# Electron affinity, ionisation energy and minimum direct gap of films with (110) faces

GPAW calculations with PW91 supplied the electron affinity, ionisation energy and minimum direct gap of the 9 films with (110) faces tabulated below. The crystal structures had been relaxed with PBE before these calculations.

\begin{tabular}{lrrrrr}
\hline
crystal & crystal structure & film & electron affinity (eV) & ionisation energy (eV) & minimum direct gap (eV) \\
\hline
LiBO2(110) & I-42d & 8.9 Å & 1.114 & 6.56 & 5.705 \\
SrF2(110) & fluorite & 10.4 Å & 1.136 & 6.51 & 5.374 \\
Li2O(110) & antifluorite & 11.5 Å & 1.468 & 4.88 & 3.412 \\
InSb(110) & zinc blende & 14.1 Å & 3.966 & 4.40 & 0.438 \\
GaN(110) & zinc blende & 8.0 Å & 4.348 & 5.81 & 1.577 \\
AlAs(110) & zinc blende & 10.1 Å & 4.537 & 5.37 & 1.324 \\
CdS(110) & zinc blende & 12.6 Å & 4.627 & 6.10 & 1.476 \\
ZnO(110) & zinc blende & 11.5 Å & 4.971 & 6.07 & 1.097 \\
ZnSiP2(110) & I-42d & 5.7 Å & 5.182 & 5.53 & 0.349 \\
\hline
\end{tabular}

In most cases, a crystal whose electron affinity is larger has a smaller minimum direct gap. CdS(110) runs against this tendency: its electron affinity of 4.627 eV is larger than that of InSb(110) (3.966 eV), yet its minimum direct gap, 1.476 eV, is larger than the 0.438 eV of InSb(110). In this set the minimum direct gap is largest for LiBO2(110) (5.705 eV) and smallest for ZnSiP2(110) (0.349 eV).